Exercise on crystals of space group P4/mmm: elastic constant C11, Poisson's ratio and transverse speed of sound

The table below lists the elastic constant C11, Poisson's ratio and transverse speed of sound of 12 crystals of space group P4/mmm, all calculated with PBEsol in the unnamed code.

| crystal | C11 (GPa) | Poisson's ratio | transverse speed of sound (km/s) |
|---|---|---|---|
| AuPdSn4 | 97.85 | 0.452 | 0.97 |
| AlCu2Mo3 | 347.68 | 0.374 | 2.57 |
| Ta3Co2Cu | 323.12 | 0.371 | 2.10 |
| Ta3GaRu2 | 398.47 | 0.340 | 2.29 |
| GaNi5As | 280.48 | 0.309 | 3.11 |
| CoRuMo2 | 529.49 | 0.308 | 3.44 |
| Cs2AuPBr6 | 73.68 | 0.298 | 1.61 |
| SrTi2SnO6 | 333.96 | 0.267 | 4.32 |
| BaNaTi2O6 | 299.91 | 0.255 | 4.52 |
| Ba2ZrTiO6 | 319.41 | 0.242 | 4.11 |
| TiTaCN | 573.72 | 0.236 | 4.44 |
| Ca2AsH | 99.76 | 0.210 | 3.31 |

Compare the transverse speed of sound with the Poisson's ratio: where the first is higher, the second is usually lower. A counterexample is found in AlCu2Mo3 and Cs2AuPBr6: 2.57 km/s against 1.61 km/s in transverse speed of sound, so AlCu2Mo3 has the higher transverse speed of sound, but 0.374 against 0.298 in Poisson's ratio, so its Poisson's ratio is higher. Compare also SrTi2SnO6 with Ca2AsH. With 4.32 km/s against 3.31 km/s, SrTi2SnO6 has the higher transverse speed of sound, while its Poisson's ratio is higher: 0.267 for SrTi2SnO6 and 0.210 for Ca2AsH. Averaged over the 4 crystals that contain titanium, the Poisson's ratio is 0.250. For the remaining crystals the average is 0.333.